The table lists the density, maximum zone-centre phonon frequency without LO shift and minimum optical phonon frequency of 10 crystals of space group Cmmm, as calculated with MACE-MPA-0 in MACE.

```
crystal      density (g/cm³)  max. phonon at Γ, no LO shift (cm⁻¹)  min. optical phonon at Γ (cm⁻¹)
Al8CoCuRh2               4.6                                   376                            −59.6
HfTiS4                   4.7                                   380                             64.1
Co3RuSi8                 5.2                                   359                             61.6
Ba2SrZr3O9               5.7                                   763                            −65.9
La2AlGa3Ni2              6.5                                   300                             64.3
Bi2O5                    6.6                                   531                            −76.7
La2YTaO7                 6.6                                   696                           −111.9
Al2CdBi2                 7.0                                   227                            −25.9
Nb4CN3                   8.0                                   565                            −60.1
Fe5Pt2Ru                12.0                                   214                             81.6
```

Values of density extend from 4.6 g/cm³, calculated for Al8CoCuRh2, up to 12.0 g/cm³, calculated for Fe5Pt2Ru. The density and the maximum zone-centre phonon frequency without LO shift vary largely independently of each other in the table. La2AlGa3Ni2 and Bi2O5 have nearly the same density (6.5 g/cm³ and 6.6 g/cm³), but clearly different values of maximum zone-centre phonon frequency without LO shift (300 cm⁻¹ and 531 cm⁻¹).

By convention, imaginary phonon frequencies are given as negative numbers in the table. A structure with such frequencies is not stable in the form considered.